**Computed effective electron mass and band gap for a set of crystals of three elements**

Calculations with optB86b-vdW in VASP 6.6.1 provide the effective electron mass and band gap of 16 crystals of three elements, which are set out in the table below. Structural relaxation had been performed earlier with PBE+D3(BJ), and the resulting crystal structures were used as they were.

```
crystal   structure  electron mass (mₑ)  band gap (eV)
GaInSe2      P6_3mc               0.072           0.35
Bi4Te3S3         Cm               0.293           0.44
W4Te3Se5       P3m1               0.484           0.46
ZrSn3S8       P-3m1               0.580           0.49
MoTeSe       P6_3mc               0.496           0.54
TaReS4           Pm               0.665           0.57
PtSnS4         P2/m               0.529           0.66
W2TeSe3      P2_1/m               0.549           0.66
MoSeS           R3m               0.585           0.67
WSeS            R3m               0.491           0.82
Ga4Se3S        P3m1               0.125           0.83
Al4Se3S        P3m1               0.694           1.24
LaIO         P4/nmm               0.848           3.19
ZnCd2Cl6       C2/m               0.369           3.47
MgCdCl4        C2/m               0.443           3.84
MgH2O2        P-3m1               0.438           4.49
```

The largest effective electron mass in the table is found for LaIO, namely 0.848 mₑ, and the smallest for GaInSe2, namely 0.072 mₑ. In this table, the band gap and the effective electron mass do not appear to be related in any clear way. A close match in band gap does not guarantee a similar effective electron mass: WSeS and Ga4Se3S, with 0.82 eV and 0.83 eV, have an effective electron mass of 0.491 mₑ and 0.125 mₑ respectively.